LDA calculations in GPAW supply the band gaps for the 7 crystals that contain oxygen of this table. Structural relaxation preceded these calculations and used r2SCAN. No calculation is needed for the mean atomic mass, which the formula fixes.

<table>
<tr><th>crystal</th><th>band gap (eV)</th><th>mean atomic mass (u)</th></tr>
<tr><td>MgO (rock salt)</td><td>4.796</td><td>20.2</td></tr>
<tr><td>Si3GeO8 (C2/m)</td><td>3.984</td><td>23.7</td></tr>
<tr><td>ZnSO4 (F-43m)</td><td>4.453</td><td>26.9</td></tr>
<tr><td>GeO2 (rutile)</td><td>1.580</td><td>34.9</td></tr>
<tr><td>GeO2 (P3_121)</td><td>3.430</td><td>34.9</td></tr>
<tr><td>In2CdSnO6 (P-6m2)</td><td>0.000</td><td>55.7</td></tr>
<tr><td>TiSnPb2O6 (P4mm)</td><td>2.217</td><td>67.7</td></tr>
</table>

The largest band gap is found for MgO and the smallest for In2CdSnO6, with 4.796 eV and 0.000 eV. Where the mean atomic mass is higher, the band gap is usually smaller. Compared with Si3GeO8, ZnSO4 has the higher mean atomic mass (26.9 u against 23.7 u) and still the larger band gap (4.453 eV against 3.984 eV).